Computed shear modulus, mean nearest-neighbour distance and bulk modulus of crystals of space group Pmn2_1 that contain selenium

The table that follows gives calculated values of shear modulus, mean nearest-neighbour distance and bulk modulus for 9 crystals of space group Pmn2_1 that contain selenium. All calculations were run in UPET with PET-MAD-S 1.6.

\begin{tabular}{lrrr}
\hline
crystal & shear modulus (GPa) & mean nearest-neighbour distance (Å) & bulk modulus (GPa) \\
\hline
OsTeSe & 90 & 2.56 & 126.58 \\
MoTeSe & 69 & 2.57 & 94.97 \\
IrTeSe & 46 & 2.58 & 106.84 \\
InCuSe2 & 19 & 2.46 & 55.70 \\
Al2SeS & 19 & 2.37 & 38.09 \\
Mg2GaAgSe2S2 & 18 & 2.39 & 54.47 \\
Mg2GaAgSe4 & 18 & 2.48 & 49.61 \\
Ag3PSe4 & 13 & 2.37 & 40.95 \\
Ag3AsSe4 & 11 & 2.46 & 38.45 \\
\hline
\end{tabular}

Where the bulk modulus is higher, the mean nearest-neighbour distance is usually larger too. A comparison of InCuSe2 with Mg2GaAgSe4 runs the other way. With 55.70 GPa against 49.61 GPa, the bulk modulus of InCuSe2 is higher, while its mean nearest-neighbour distance, 2.46 Å against 2.48 Å, is smaller.